For 12 crystals of space group P4mm, the longitudinal speed of sound, elastic constant C44 and minimum optical phonon frequency were calculated with SevenNet-l3i5 in SevenNet, and the table gathers the results.

<table>
<tr><th>crystal</th><th>longitudinal speed of sound (km/s)</th><th>C44 (GPa)</th><th>min. optical phonon at Γ (cm⁻¹)</th></tr>
<tr><td>CsRbClF</td><td>2.3</td><td>1.01</td><td>18.21</td></tr>
<tr><td>Ba2CoNiSe4</td><td>3.4</td><td>8.79</td><td>28.97</td></tr>
<tr><td>TiPbTeO2</td><td>3.7</td><td>11.79</td><td>52.98</td></tr>
<tr><td>HfTi2Pb3O9</td><td>3.3</td><td>21.00</td><td>20.50</td></tr>
<tr><td>CsNbO3</td><td>4.6</td><td>22.27</td><td>74.79</td></tr>
<tr><td>TiVMnFe</td><td>5.9</td><td>24.36</td><td>116.06</td></tr>
<tr><td>SmB5C</td><td>6.8</td><td>31.18</td><td>111.60</td></tr>
<tr><td>TiCoAuMo</td><td>4.4</td><td>64.46</td><td>95.31</td></tr>
<tr><td>CuAgIrRu</td><td>4.6</td><td>70.45</td><td>77.22</td></tr>
<tr><td>NiCu2Ir</td><td>4.2</td><td>84.78</td><td>83.49</td></tr>
<tr><td>Ti3VCN3</td><td>9.4</td><td>119.93</td><td>145.96</td></tr>
<tr><td>Ti3NbCN3</td><td>9.1</td><td>126.02</td><td>137.04</td></tr>
</table>

In most rows, longitudinal speed of sound and minimum optical phonon frequency move together: a higher longitudinal speed of sound usually comes with a higher minimum optical phonon frequency. The rule does not hold for every pair. CsNbO3 has a higher longitudinal speed of sound than NiCu2Ir (4.6 km/s against 4.2 km/s), yet a lower minimum optical phonon frequency (74.79 cm⁻¹ against 83.49 cm⁻¹). Across the table, longitudinal speeds of sound run from 2.3 km/s for CsRbClF to 9.4 km/s for Ti3VCN3. Those that contain carbon, 3 in all, reach a mean longitudinal speed of sound of 8.4 km/s, while the remaining crystals average 4.0 km/s.